Computed density of states near the Fermi level and maximum atomic spin moment of point defects in crystals that contain carbon

SIESTA was used to compute the density of states near the Fermi level and maximum atomic spin moment of 9 point defects in crystals that contain carbon with PBEsol. The table collects the results. These calculations start from structures that were already relaxed with PBE.

| crystal | crystal structure | defect | DOS within 0.4 eV of the Fermi level (states/eV per atom) | max. spin moment of an atom (μB) |
|---|---|---|---|---|
| ZrTaC2 | P4/mmm | Mn-doped, cell of 32 atoms | 0.3 | 3.08 |
| Ti3Al2W3C4 | P-3m1 | 16.7% Fe | 0.4 | 2.76 |
| Ti4AlCdC2 | P-6m2 | Fe-doped, cell of 32 atoms | 0.7 | 2.72 |
| ZrWC | P3m1 | Mn-doped, cell of 27 atoms | 0.5 | 2.52 |
| TaSiC2 | P6_3mc | Cr-doped, cell of 32 atoms | 0.4 | 1.96 |
| NbCrC2 | R-3m | C vacancy, cell of 27 atoms | 0.6 | 1.68 |
| Ti4VCN4 | R3m | 25% O | 0.5 | 1.32 |
| LiBC5 | Amm2 | 16.7% Ni | 0.1 | 0.41 |
| VSiC2 | P3m1 | 12.5% P | 0.5 | 0.00 |

There is no obvious pattern between the density of states near the Fermi level and the maximum atomic spin moment in these data.